### Computed lattice parameter c, density and mean nearest-neighbour distance of crystals of the WC type that contain nitrogen

We calculated lattice parameter c, density and mean nearest-neighbour distance for 7 crystals of the WC type that contain nitrogen. The method was WC and the program was SIESTA 5.4.2. The results are collected in the table below. The mean atomic mass is not a calculated result. It follows directly from the formula of each crystal.

```json
[
  {"crystal": "YN", "c (Å)": 3.03, "mean atomic mass (u)": 51.5, "density (g/cm³)": 5.90, "mean nearest-neighbour distance (Å)": 2.4444},
  {"crystal": "ZrN", "c (Å)": 2.90, "mean atomic mass (u)": 52.6, "density (g/cm³)": 7.17, "mean nearest-neighbour distance (Å)": 2.3108},
  {"crystal": "HfN", "c (Å)": 2.88, "mean atomic mass (u)": 96.2, "density (g/cm³)": 13.57, "mean nearest-neighbour distance (Å)": 2.2851},
  {"crystal": "NbN", "c (Å)": 2.87, "mean atomic mass (u)": 53.5, "density (g/cm³)": 8.24, "mean nearest-neighbour distance (Å)": 2.2245},
  {"crystal": "WN", "c (Å)": 2.89, "mean atomic mass (u)": 98.9, "density (g/cm³)": 16.11, "mean nearest-neighbour distance (Å)": 2.1918},
  {"crystal": "AlN", "c (Å)": 2.58, "mean atomic mass (u)": 20.5, "density (g/cm³)": 3.79, "mean nearest-neighbour distance (Å)": 2.0852},
  {"crystal": "VN", "c (Å)": 2.64, "mean atomic mass (u)": 32.5, "density (g/cm³)": 6.37, "mean nearest-neighbour distance (Å)": 2.0517}
]
```

For the mean nearest-neighbour distance, the two ends of the range are YN and VN. YN sits at the top with 2.4444 Å, and VN sits at the bottom with 2.0517 Å. On the whole, a larger mean nearest-neighbour distance goes with a larger lattice parameter c in this table. A few crystals may not follow this. The tendency does not hold everywhere. Take HfN and WN. The mean nearest-neighbour distance of HfN is 2.2851 Å and that of WN is 2.1918 Å, so HfN has the larger mean nearest-neighbour distance. Even so, the lattice parameter c of HfN is smaller than that of WN, 2.88 Å compared with 2.89 Å.